Calculated energy above the bulk, density of states near the Fermi level and layer spacing of sheets that contain titanium

Below are 11 sheets that contain titanium with their energy above the bulk, density of states near the Fermi level and layer spacing, as calculated in VASP with PBE+D3(BJ).

| crystal | form | energy above the bulk (J/m²) | DOS within 0.2 eV of the Fermi level (states/eV per atom) | layer spacing (Å) |
|---|---|---|---|---|
| Ti2Br3Cl3 | 2 layers | 0.256 | 0.73 | 6.1969 |
| ZrTiBr2 | 3 layers | 0.383 | 0.60 | 9.3176 |
| TiSnSeS3 | 2 layers | 0.408 | 0.20 | 5.8049 |
| TiSnSe4 | 2 layers | 0.430 | 0.22 | 5.9884 |
| TiSbTe2Se2 | 2 layers | 0.480 | 0.35 | 6.1476 |
| Hf2TiTe3Se3 | 2 layers | 0.508 | 0.26 | 6.3510 |
| TiPdMoSe6 | 2 layers | 0.598 | 0.22 | 6.0141 |
| TiSe2 | 5 layers | 0.611 | 0.31 | 5.9029 |
| TiTe2 | 4 layers | 0.693 | 0.49 | 6.4208 |
| TiWMo2Te8 | 2 layers | 0.704 | 0.40 | 13.1466 |
| TiPd2Te4Se2 | 2 layers | 0.795 | 0.54 | 16.1470 |

In terms of density of states near the Fermi level, TiSnSeS3 sits at the low end with 0.20 states/eV per atom and Ti2Br3Cl3 at the high end with 0.73 states/eV per atom. There is a rough trend that the density of states near the Fermi level is higher where the layer spacing is larger. TiWMo2Te8 and Ti2Br3Cl3 go the other way. Although the layer spacing of TiWMo2Te8 (13.1466 Å) is larger than that of Ti2Br3Cl3 (6.1969 Å), the density of states near the Fermi level of TiWMo2Te8 (0.40 states/eV per atom) is lower than that of Ti2Br3Cl3 (0.73 states/eV per atom). For Ti2Br3Cl3 and TiSbTe2Se2 the layer spacing is nearly the same (6.1969 Å vs. 6.1476 Å), but the density of states near the Fermi level differs noticeably (0.73 states/eV per atom vs. 0.35 states/eV per atom).